### Crystals of space group I2_12_12_1, with lattice parameter b and mean nearest-neighbour distance

Given below are lattice parameter b and mean nearest-neighbour distance of 14 crystals of space group I2_12_12_1, as calculated with r2SCAN using GPAW.

```
crystal	b (Å)	mean nearest-neighbour distance (Å)
LaTiNO2	5.636	2.081
BeGeTeC	5.013	2.090
BePbTeC	5.191	2.132
BeSnTeC	5.216	2.159
GeSeS	5.917	2.281
AlAgSeS	5.967	2.374
InCuSeS	5.665	2.390
AlGaAsP	5.583	2.396
CdAsP	7.624	2.427
CdSiSbAs	6.187	2.513
HgSiSbAs	6.191	2.524
ScAgTeS	6.279	2.572
CdPbAsP	6.137	2.610
ZnSiBiSb	6.188	2.633
```

- A larger mean nearest-neighbour distance mostly goes with a larger lattice parameter b here.
- Against this trend, the lattice parameter b of CdPbAsP (6.137 Å) is smaller than that of CdAsP (7.624 Å), even though the mean nearest-neighbour distance of CdPbAsP (2.610 Å) is larger than that of CdAsP (2.427 Å).
- The largest mean nearest-neighbour distance is found for ZnSiBiSb (2.633 Å), the smallest for LaTiNO2 (2.081 Å).